## Change in volume per atom and maximum gap near the Fermi level across a set of point defects in crystals that contain sulfur

Below are the change in volume per atom and maximum gap near the Fermi level of 10 point defects in crystals that contain sulfur. All values were calculated with rVV10 using the unnamed plane-wave code.

| crystal | crystal structure | defect | change in volume (%) | max. gap near the Fermi level (eV) |
|---|---|---|---|---|
| SiS2 | Ibam | Ge-doped, cell of 48 atoms | 0.41 | 2.2 |
| GaS | R-3m | 7.14% Al | -0.05 | 1.1 |
| PdGeS3 | C2/m | 16.7% Pt | 0.23 | 1.0 |
| HfS3 | P2_1/m | Nb-doped, cell of 48 atoms | -0.62 | 0.9 |
| Ge4TeSeS2 | Pm | 25% N | -3.19 | 0.7 |
| MoS2 | R3m | 5.56% As | -0.09 | 0.7 |
| WMoSe2S2 | Pm | 25% Re | -0.31 | 0.5 |
| Ge4TeSe2S | Pm | Al-doped, cell of 32 atoms | -0.89 | 0.4 |
| Bi2Te2S | R-3m | Mg-doped, cell of 35 atoms | -1.98 | 0.4 |
| GeSb4Te6S | P-3m1 | Hg-doped, cell of 48 atoms | -0.75 | 0.3 |

As a rough rule here, the larger the maximum gap near the Fermi level, the larger the change in volume per atom. A case that breaks the pattern is Ge4TeSeS2 with 25% N next to Hg-doped GeSb4Te6S. Its maximum gap near the Fermi level is larger, 0.7 eV compared with 0.3 eV, and still its change in volume per atom is smaller, -3.19 % compared with -0.75 %. Of the crystals in the table, Ge-doped SiS2 has the largest change in volume per atom, at 0.41 %, and Ge4TeSeS2 with 25% N the smallest, at -3.19 %.